### Degree of spin polarisation near the Fermi level, density of states near the Fermi level and net spin moment per atom for crystals of space group P4/mmm

This page gathers degree of spin polarisation near the Fermi level, density of states near the Fermi level and net spin moment per atom for 8 crystals of space group P4/mmm. None of these numbers are measured. They come from r2SCAN calculations run in Quantum ESPRESSO. The geometries come from an earlier relaxation with PBE. Unlike the other columns, the mean atomic mass is taken from the formula and not from the calculations.

```
crystal,mean atomic mass (u),degree of spin polarisation (%),DOS within 0.2 eV of the Fermi level (states/eV per atom),net moment per atom (μB)
CoNiB2,35,23.34,0.32,0.22
K2FeCuH6,20,68.99,0.31,0.25
K2FeAuH6,34,67.49,0.37,0.27
CoNi6Pt,76,72.95,1.17,0.84
FeNi6Pt,75,70.53,1.11,0.96
MnAl,41,38.58,0.70,1.54
FeNi,57,58.32,0.60,1.79
Fe2CoNi,57,69.92,0.86,2.21
```

The density of states near the Fermi level ranges from 0.31 states/eV per atom for K2FeCuH6 up to 1.17 states/eV per atom for CoNi6Pt. Crystals with a higher density of states near the Fermi level tend to have a higher mean atomic mass as well, though not in every case. An example that breaks the pattern: K2FeAuH6 (density of states near the Fermi level 0.37 states/eV per atom, mean atomic mass 34 u) and CoNiB2 (density of states near the Fermi level 0.32 states/eV per atom, mean atomic mass 35 u). Although the density of states near the Fermi level of K2FeAuH6 is higher, its mean atomic mass is lower. The mean density of states near the Fermi level is 0.81 states/eV per atom for the 5 crystals that contain nickel and 0.46 states/eV per atom for all others.